Below are calculated values of change in volume per atom, density of states near the Fermi level and substitution energy for 14 point defects in crystals that contain niobium. The calculations used PBE in VASP.

| crystal | crystal structure | defect | change in volume (%) | DOS within 0.4 eV of the Fermi level (states/eV per atom) | substitution energy (eV) |
|---|---|---|---|---|---|
| Nb2WCN2 | P3m1 | Se-doped, cell of 24 atoms | 4.89 | 0.2 | 3.58 |
| HfTi2NbN4 | P3m1 | Bi-doped, cell of 32 atoms | 4.25 | 0.4 | 8.10 |
| Zr2NbN3 | P-3m1 | S-doped, cell of 24 atoms | 4.00 | 0.4 | 2.37 |
| Hf2TiNbN4 | P2/m | Bi-doped, cell of 32 atoms | 2.87 | 0.4 | 8.07 |
| Ti3NbAl2C2 | P3m1 | S-doped, cell of 32 atoms | 2.32 | 0.4 | 0.77 |
| Nb3AlCN3 | Pmm2 | B-doped, cell of 32 atoms | 0.81 | 0.3 | 0.60 |
| Hf2TaNbN4 | P3m1 | Zr-doped, cell of 32 atoms | 0.75 | 0.3 | -1.27 |
| TiNbC2 | R-3m | B-doped, cell of 28 atoms | 0.67 | 0.3 | 0.46 |
| ZrHfNbN3 | Imm2 | C-doped, cell of 30 atoms | 0.43 | 0.4 | 1.22 |
| NbWSi4 | C2/m | Ta-doped, cell of 36 atoms | -0.01 | 0.3 | 0.20 |
| NbAs | WC type | Ta-doped, cell of 36 atoms | -0.02 | 0.3 | 0.30 |
| TiNb3Mo2C3 | P3m1 | V-doped, cell of 36 atoms | -0.54 | 0.5 | 0.38 |
| NbSiC2 | P6_3mc | N-doped, cell of 32 atoms | -0.57 | 0.5 | -0.93 |
| TaNb3N4 | P-6m2 | V-doped, cell of 32 atoms | -1.16 | 0.1 | 0.33 |

Where the change in volume per atom is larger, the substitution energy is mostly higher too. Zr-doped Hf2TaNbN4 and V-doped TiNb3Mo2C3 do not fit the tendency. The change in volume per atom is 0.75 % for Zr-doped Hf2TaNbN4 and -0.54 % for V-doped TiNb3Mo2C3. The substitution energy is -1.27 eV for Zr-doped Hf2TaNbN4 and 0.38 eV for V-doped TiNb3Mo2C3, so the substitution energy of Zr-doped Hf2TaNbN4 is lower. The 4 crystals that contain hafnium have a mean substitution energy of 4.03 eV. The others have a mean of 0.81 eV.

The energies given are for neutral defects. Atoms are taken from or returned to the pure elements.